### Computed defect formation energy and density of states near the Fermi level, point defects in crystals that contain carbon

Here we list 17 point defects in crystals that contain carbon together with their defect formation energy and density of states near the Fermi level. The values are results of PBE calculations that we run in Quantum ESPRESSO 7.5.

<table>
<tr><th>crystal</th><th>crystal structure</th><th>defect</th><th>defect formation energy (eV)</th><th>DOS within 0.4 eV of the Fermi level (states/eV per atom)</th></tr>
<tr><td>Hf4C3N</td><td>Pm-3m</td><td>Hf interstitial, cell of 33 atoms</td><td>11.68</td><td>0.247</td></tr>
<tr><td>ZrTiC2</td><td>R-3m</td><td>Zr vacancy, cell of 27 atoms</td><td>8.59</td><td>0.300</td></tr>
<tr><td>TaC</td><td>P6_3/mmc</td><td>Ta interstitial, cell of 33 atoms</td><td>6.19</td><td>0.380</td></tr>
<tr><td>TaNbC2</td><td>P-6m2</td><td>Nb vacancy, cell of 31 atoms</td><td>6.14</td><td>0.322</td></tr>
<tr><td>HfTa2NbC3</td><td>R3m</td><td>Hf vacancy, cell of 27 atoms</td><td>5.29</td><td>0.388</td></tr>
<tr><td>TaSiC2</td><td>P3m1</td><td>Si vacancy (site 2 of 2), +1.5% biaxial strain in the (0001) plane, cell of 31 atoms</td><td>5.10</td><td>0.294</td></tr>
<tr><td>Nb2WCN2</td><td>P3m1</td><td>Nb vacancy (next to 3 C and 3 N), cell of 23 atoms</td><td>4.09</td><td>0.228</td></tr>
<tr><td>ScTaC2</td><td>R-3m</td><td>C interstitial, cell of 29 atoms</td><td>3.44</td><td>0.199</td></tr>
<tr><td>Nb3W2C2N3</td><td>P3m1</td><td>C vacancy (site 1 of 2), cell of 39 atoms</td><td>3.11</td><td>0.275</td></tr>
<tr><td>VSi3C4</td><td>P3m1</td><td>C vacancy (site 2 of 4), cell of 31 atoms</td><td>2.16</td><td>0.258</td></tr>
<tr><td>TaNbCN</td><td>P3m1</td><td>C-on-N antisite, cell of 36 atoms</td><td>2.06</td><td>0.542</td></tr>
<tr><td>Zr4C3N</td><td>Pm-3m</td><td>C-on-N antisite, cell of 32 atoms</td><td>1.85</td><td>0.204</td></tr>
<tr><td>Nb5CN4</td><td>I4/m</td><td>Nb vacancy (next to 1 C and 5 N), cell of 29 atoms</td><td>0.85</td><td>0.355</td></tr>
<tr><td>TaSi3SnC3</td><td>Pmm2</td><td>Sn interstitial, cell of 33 atoms</td><td>−0.17</td><td>0.141</td></tr>
<tr><td>Ge3C</td><td>P-4m2</td><td>Ge vacancy (next to 4 Ge), cell of 31 atoms</td><td>−0.71</td><td>0.142</td></tr>
<tr><td>Ti3NbCN3</td><td>R3m</td><td>N-on-C antisite, cell of 32 atoms</td><td>−1.25</td><td>0.395</td></tr>
<tr><td>Ti2C</td><td>Fd-3m</td><td>O interstitial, cell of 25 atoms</td><td>−5.66</td><td>0.517</td></tr>
</table>

Across the table, defect formation energy and density of states near the Fermi level vary without a clear pattern between them. The defect formation energy ranges from −5.66 eV for the O interstitial in Ti2C to 11.68 eV for the Hf interstitial in Hf4C3N. The defects are neutral, and their energies refer to atoms exchanged with the pure elements.